The maximum atomic spin moment, outward shift of the neighbours and maximum shift of a host atom of 7 tin vacancies follow. They were calculated with Quantum ESPRESSO 7.5, using PBE.

| crystal | crystal structure | defect | max. spin moment of an atom (μB) | mean outward shift of neighbours (Å) | max. shift of a host atom (Å) |
|---|---|---|---|---|---|
| MnAuSn | half-Heusler | Sn vacancy, cell of 23 atoms | 4.1 | -0.02 | 0.024 |
| Sn3N4 | P6_3/m | Sn vacancy, cell of 27 atoms | 0.8 | 0.11 | 0.643 |
| SnO2 | P4_2/mnm | Sn vacancy, cell of 23 atoms | 0.6 | 0.10 | 0.108 |
| Zn2GeSnO6 | R3 | Sn vacancy, cell of 39 atoms | 0.3 | 0.14 | 0.461 |
| SiSn3O8 | Cmmm | Sn vacancy (site 2 of 2), cell of 23 atoms | 0.5 | 0.11 | 0.198 |
| GeSn3O8 | Cmmm | Sn vacancy (site 2 of 2), cell of 23 atoms | 0.5 | 0.11 | 0.170 |
| Si3GeSn2N8 | Pm | Sn vacancy (site 2 of 2), cell of 27 atoms | 0.5 | 0.08 | 0.192 |

The largest maximum atomic spin moment belongs to the Sn vacancy in MnAuSn, at 4.1 μB. The smallest maximum atomic spin moment belongs to the Sn vacancy in Zn2GeSnO6, at 0.3 μB. In most cases a larger outward shift of the neighbours goes with a smaller maximum atomic spin moment. This is a tendency, not a law. An exception: the Sn vacancy in Sn3N4 has a larger outward shift of the neighbours than the Sn vacancy in Si3GeSn2N8 (0.11 Å against 0.08 Å). Its maximum atomic spin moment is larger all the same (0.8 μB against 0.5 μB). The mean maximum atomic spin moment is 0.5 μB for the 4 crystals that contain oxygen, and 1.8 μB for the rest.